Computed effective electron mass and mean nearest-neighbour distance for single layers

I calculated the effective electron mass and mean nearest-neighbour distance of 7 single layers with PBEsol, running VASP, and set out the values in the table below.

<table>
<tr><th>crystal</th><th>electron mass (mₑ)</th><th>mean nearest-neighbour distance (Å)</th></tr>
<tr><td>B6Se2C3S</td><td>0.471</td><td>1.7227</td></tr>
<tr><td>Ge2Sn2Se5S3</td><td>0.363</td><td>2.5091</td></tr>
<tr><td>HfSe2</td><td>0.300</td><td>2.6543</td></tr>
<tr><td>ScSbSe3</td><td>0.188</td><td>2.7094</td></tr>
<tr><td>BiSb3Te4S2</td><td>0.094</td><td>2.9207</td></tr>
<tr><td>ZnBiSbTe4</td><td>0.215</td><td>2.9357</td></tr>
<tr><td>PbI2</td><td>0.252</td><td>3.2145</td></tr>
</table>

By and large, mean nearest-neighbour distance and effective electron mass run against each other in this table. A counterexample: PbI2 (mean nearest-neighbour distance 3.2145 Å, effective electron mass 0.252 mₑ) and ScSbSe3 (mean nearest-neighbour distance 2.7094 Å, effective electron mass 0.188 mₑ). The mean nearest-neighbour distance of PbI2 is larger, yet its effective electron mass is larger. No crystal in the table exceeds PbI2 in mean nearest-neighbour distance (3.2145 Å), and none falls below B6Se2C3S (1.7227 Å).